We take 14 films that contain tellurium and compare their electron affinity, minimum direct gap and ionisation energy, calculated with r2SCAN using VASP. We used structures already relaxed with PBEsol and did not relax them again.

\begin{tabular}{lrrrrr}
\hline
crystal & crystal structure & film & electron affinity (eV) & minimum direct gap (eV) & ionisation energy (eV) \\
\hline
BiSbTe4(010) & C2/m & 9.2 Å & 3.97 & 0.2 & 4.18 \\
Rh4BiAs3Te4(001) & – & 12 Å, Bi at the surface & 4.38 & 0.4 & 4.56 \\
PbTe(110) & rock salt & 11.4 Å & 4.18 & 0.7 & 4.64 \\
Pb4TeSe3(100) & C2/m & 21.4 Å & 4.46 & 0.8 & 5.27 \\
Sn2TeS(010) & Cm & 8.5 Å & 3.79 & 0.9 & 4.64 \\
LiSbTe2(100) & P-42\_1m & 7.3 Å & 4.15 & 1.2 & 5.18 \\
MgZnHg3Te5(100) & Imm2 & 6.8 Å & 3.88 & 1.3 & 5.16 \\
Pb5TeSe4(11-20) & R-3m & 8.7 Å & 3.64 & 1.3 & 4.89 \\
HfTeO(11-20) & P3m1 & 8.8 Å & 4.38 & 1.5 & 5.76 \\
Bi2Sb2Te3S3(010) & Cm & 4.1 Å & 3.48 & 1.7 & 5.18 \\
MgCd3Te2S2(11-20) & R3m & 6.5 Å & 3.66 & 2.1 & 5.79 \\
MgCdTe2(110) & I-42d & 9.1 Å & 3.35 & 2.5 & 5.87 \\
TeO2(001) & P4\_12\_12 & 9.3 Å & 2.77 & 2.9 & 5.44 \\
MgTe(11-20) & wurtzite & 6.8 Å & 2.85 & 3.3 & 6.05 \\
\hline
\end{tabular}

Crystals with a higher ionisation energy tend to have a larger minimum direct gap as well, though not in every case. Pb4TeSe3(100) breaks this: its ionisation energy is higher than that of Pb5TeSe4(11-20), 5.27 eV against 4.89 eV, yet its minimum direct gap is smaller, 0.8 eV against 1.3 eV. The 4 crystals that contain magnesium have a mean ionisation energy of 5.72 eV. For the others it is 4.97 eV. MgTe(11-20) has the highest ionisation energy in the table, 6.05 eV, while BiSbTe4(010) has the lowest, 4.18 eV.